Computed band gap and longitudinal speed of sound across crystals of two elements

Below are 10 crystals of two elements with their band gap and longitudinal speed of sound. Each value was computed in SIESTA 5.4.2 at the PBE+D3(BJ) level.

```
crystal    structure  band gap (eV)  longitudinal speed of sound (km/s)
KCl        rock salt            5.3                                4.23
LiBr       rock salt            5.2                                4.19
LiBr     zinc blende            5.2                                3.21
LiBr        wurtzite            5.1                                3.15
KBr        rock salt            4.7                                3.25
AlN      zinc blende            3.3                               10.44
MgTe     zinc blende            2.6                                3.67
GaP      zinc blende            1.7                                6.25
ZnSe          P6_222            0.9                                4.81
CdSe          P3_221            0.6                                2.82
```

The band gap spans from 0.6 eV for CdSe to 5.3 eV for KCl. Sorting by band gap does not sort the longitudinal speed of sound in any clear way. The 4 crystals that contain bromine have a mean band gap of 5.0 eV. The rest average 2.4 eV.